## Effective hole mass, band gap and effective electron mass of crystals that contain magnesium

This table presents the effective hole mass, band gap and effective electron mass of 10 crystals that contain magnesium. The values were computed with GLLB-SC using GPAW. All calculations start from geometries that had been relaxed with HSE06.

\begin{tabular}{lrrr}
\hline
crystal & hole mass (mₑ) & band gap (eV) & electron mass (mₑ) \\
\hline
MgGeSb2 (I-42d) & 0.1 & 0.90 & 0.07 \\
MgGeSbAs (I2\_12\_12\_1) & 0.2 & 1.02 & 0.09 \\
MgGeAs2 (I-42d) & 0.2 & 1.63 & 0.11 \\
MgPbP2 (I-42d) & 0.3 & 1.27 & 0.13 \\
Mg2SiSnAs4 (I-4) & 0.4 & 2.17 & 0.15 \\
MgSe (zinc blende) & 0.6 & 4.99 & 0.24 \\
MgSe (wurtzite) & 0.7 & 4.99 & 0.24 \\
MgCdS2 (P3m1) & 0.6 & 3.63 & 0.24 \\
MgSiO3 (R-3) & 2.5 & 10.02 & 0.45 \\
MgZnPbSe3 (P3m1) & 0.7 & 2.41 & 0.66 \\
\hline
\end{tabular}

A larger effective hole mass is usually accompanied by a larger band gap in this table. Not every pair follows the trend. MgZnPbSe3, whose effective hole mass is larger than that of MgSe (zinc blende) (0.7 mₑ versus 0.6 mₑ), has a band gap of 2.41 eV, which is smaller than the 4.99 eV found for MgSe (zinc blende). The extremes of the band gap in this set are MgSiO3, at 10.02 eV, and MgGeSb2, at 0.90 eV, the former being the largest and the latter the smallest.